Selenium-doped crystals: substitution energy, distance to the site's neighbours and gap between filled and empty levels

We look at 15 selenium-doped crystals. The table gives their substitution energy, distance to the site's neighbours and gap between filled and empty levels. The values were calculated in the unnamed plane-wave code with r2SCAN.

```json
[
  {"crystal": "SrS", "crystal structure": "rock salt", "defect": "Se-doped, cell of 54 atoms", "substitution energy (eV)": 0.3, "mean distance to neighbours (Å)": 3.074, "gap between filled and empty levels (eV)": 2.9},
  {"crystal": "HgTe", "crystal structure": "zinc blende", "defect": "Se-doped, cell of 32 atoms", "substitution energy (eV)": 1.5, "mean distance to neighbours (Å)": 2.985, "gap between filled and empty levels (eV)": 0.3},
  {"crystal": "MgTe", "crystal structure": "NiAs type", "defect": "Se-doped, cell of 48 atoms", "substitution energy (eV)": -0.7, "mean distance to neighbours (Å)": 2.849, "gap between filled and empty levels (eV)": 1.5},
  {"crystal": "LaY4N5", "crystal structure": "R-3m", "defect": "Se-doped, cell of 30 atoms", "substitution energy (eV)": 0.6, "mean distance to neighbours (Å)": 2.718, "gap between filled and empty levels (eV)": 0.0},
  {"crystal": "Ga4Sb2AsP", "crystal structure": "Pm", "defect": "Se-doped, cell of 32 atoms", "substitution energy (eV)": 0.4, "mean distance to neighbours (Å)": 2.589, "gap between filled and empty levels (eV)": 0.0},
  {"crystal": "Al4SbAs2P", "crystal structure": "P-42m", "defect": "Se-doped, cell of 64 atoms", "substitution energy (eV)": 0.5, "mean distance to neighbours (Å)": 2.582, "gap between filled and empty levels (eV)": 0.0},
  {"crystal": "ZnSnP2", "crystal structure": "I-42d", "defect": "Se-doped, cell of 40 atoms", "substitution energy (eV)": 2.6, "mean distance to neighbours (Å)": 2.556, "gap between filled and empty levels (eV)": 0.9},
  {"crystal": "AlGa2P3", "crystal structure": "Imm2", "defect": "Se-doped, cell of 30 atoms", "substitution energy (eV)": 0.9, "mean distance to neighbours (Å)": 2.538, "gap between filled and empty levels (eV)": 0.0},
  {"crystal": "CdSiP2", "crystal structure": "I-42d", "defect": "Se-doped, cell of 32 atoms", "substitution energy (eV)": 3.2, "mean distance to neighbours (Å)": 2.511, "gap between filled and empty levels (eV)": 0.7},
  {"crystal": "Zn2PN3", "crystal structure": "Cmc2_1", "defect": "Se-doped, cell of 36 atoms", "substitution energy (eV)": 4.1, "mean distance to neighbours (Å)": 2.319, "gap between filled and empty levels (eV)": 0.5},
  {"crystal": "Ca2SiO4", "crystal structure": "I4/mmm", "defect": "Se-doped, cell of 35 atoms", "substitution energy (eV)": 8.0, "mean distance to neighbours (Å)": 2.312, "gap between filled and empty levels (eV)": 4.5},
  {"crystal": "GaB5As6", "crystal structure": "Cm", "defect": "Se-doped, cell of 36 atoms", "substitution energy (eV)": 1.7, "mean distance to neighbours (Å)": 2.148, "gap between filled and empty levels (eV)": 0.0},
  {"crystal": "InN", "crystal structure": "wurtzite", "defect": "Se-doped, cell of 48 atoms", "substitution energy (eV)": 4.5, "mean distance to neighbours (Å)": 2.100, "gap between filled and empty levels (eV)": 0.0},
  {"crystal": "Si3N4", "crystal structure": "P31c", "defect": "Se-doped, cell of 28 atoms", "substitution energy (eV)": 8.4, "mean distance to neighbours (Å)": 1.959, "gap between filled and empty levels (eV)": 2.8},
  {"crystal": "AgBC4N4", "crystal structure": "P-43m", "defect": "Se-doped, cell of 40 atoms", "substitution energy (eV)": 2.9, "mean distance to neighbours (Å)": 1.687, "gap between filled and empty levels (eV)": 0.0}
]
```

Take the 3 crystals that contain silicon. Their gap between filled and empty levels is 2.7 eV on average. The remaining crystals average 0.5 eV. The substitution energy and the gap between filled and empty levels show no clear relation in this table. Each defect is neutral. Its energy assumes that atoms are exchanged with the pure elements.